## Calculated lattice parameter a and formation energy for crystals of space group P2_1/c that contain tellurium

Quantum ESPRESSO was used with PBEsol to calculate lattice parameter a and formation energy. The calculations cover 6 crystals of space group P2_1/c that contain tellurium. The table below gives the results. The column for mean atomic mass does not come from the calculations. It is derived from the formula of each crystal.

| crystal | mean atomic mass (u) | a (Å) | formation energy (eV/atom) |
|---|---|---|---|
| CoCuTe4 | 105.48 | 6.43 | -0.1211 |
| MgNiTe4 | 98.90 | 6.67 | -0.3042 |
| MgPdTe4 | 106.85 | 6.73 | -0.3643 |
| CsInTe3 | 126.11 | 7.89 | -0.5267 |
| BaPTe3 | 110.22 | 7.85 | -0.6861 |
| Ca2ZrHfTe6 | 111.55 | 7.16 | -1.0804 |

The largest lattice parameter a in the table is that of CsInTe3, 7.89 Å. The smallest is that of CoCuTe4, 6.43 Å. In this table, a larger lattice parameter a tends to go with a higher mean atomic mass. The tendency has exceptions. MgNiTe4 and CoCuTe4 are an example of an exception. Although the lattice parameter a of MgNiTe4 is larger, at 6.67 Å against 6.43 Å, its mean atomic mass is lower, at 98.90 u against 105.48 u.